# Band gaps, crystals that contain phosphorus

Calculated with RPBE in GPAW: band gaps for 14 crystals that contain phosphorus. Geometries come from an earlier relaxation with r2SCAN. The mean atomic mass is fixed by the formula and is not a result of the runs.

| crystal | structure | band gap (eV) | mean atomic mass (u) |
|---|---|---|---|
| TaNbP2 | Imm2 | 0.000 | 83.95 |
| GaInP2 | R-3m | 0.000 | 61.62 |
| TaNbP2 | Pc | 0.000 | 83.95 |
| TaNbAsP | Pc | 0.000 | 94.94 |
| In2AsP | Cm | 0.224 | 83.88 |
| B2PN | P3m1 | 0.516 | 16.65 |
| Al6Sb5P | Pm | 0.688 | 66.81 |
| Al6Sb3As2P | Pm | 0.760 | 59.00 |
| AlIn3As2P2 | P1 | 0.806 | 72.90 |
| AlIn5P6 | Cm | 1.075 | 65.58 |
| Zn2SiGeP4 | Pc | 1.172 | 44.42 |
| AlGa2As2P | Pm | 1.349 | 57.87 |
| Al2AsP | Cm | 1.527 | 39.96 |
| Na6AsPO8 | P23 | 3.806 | 23.24 |

Crystals with a larger band gap mostly have a lower mean atomic mass, with some exceptions. Compare AlIn5P6 and B2PN. AlIn5P6 has a larger band gap (1.075 eV vs 0.516 eV), but its mean atomic mass is higher: 65.58 u vs 16.65 u.

Band gaps from RPBE are usually smaller than measured ones.